**Films that contain titanium and their calculated surface energy, ionisation energy, band gap and mean nearest-neighbour distance**

The table below collects the surface energy, ionisation energy, band gap and mean nearest-neighbour distance of 8 films that contain titanium, all of which were calculated at the r2SCAN+rVV10 level with the unnamed plane-wave code.

```
crystal             crystal structure    film  surface energy (J/m²)  ionisation energy (eV)  band gap (eV)  mean nearest-neighbour distance (Å)
TiGeO4(100)                      Cmmm   6.4 Å                    0.8                   8.163            3.2                                1.821
TiO2(110)                        Pbcn   3.5 Å                    1.0                   7.989            3.6                                1.787
ZrTi3O8(100)                     Cmmm   9.9 Å                    1.2                   7.658            1.9                                1.894
Cs2TiBr3Cl3(11-20)                R3m  14.8 Å                    0.2                   6.789            1.9                                2.675
MgTiO3(0001)                      R-3  13.9 Å                    1.4                   6.006            4.0                                1.889
KLaTiO4(100)                   P4/nmm   3.8 Å                    0.9                   5.570            4.1                                2.060
Ti3Pb2O8(110)                    C2/m  16.0 Å                    0.8                   5.417            2.3                                1.957
TiNiGe(110)              half-Heusler   7.9 Å                    2.6                   4.297            0.2                                2.359
```

The mean nearest-neighbour distance spans the range from 1.787 Å for TiO2(110) to 2.675 Å for Cs2TiBr3Cl3(11-20). The data suggest that the ionisation energy is generally lower in crystals whose mean nearest-neighbour distance is larger. One departure from the trend concerns Cs2TiBr3Cl3(11-20) and Ti3Pb2O8(110). Although the mean nearest-neighbour distance of Cs2TiBr3Cl3(11-20) is larger, at 2.675 Å compared with 1.957 Å, its ionisation energy is higher, 6.789 eV against 5.417 eV. With almost matching mean nearest-neighbour distances of 1.894 Å and 1.889 Å, ZrTi3O8(100) and MgTiO3(0001) nonetheless differ distinctly in ionisation energy (7.658 eV versus 6.006 eV).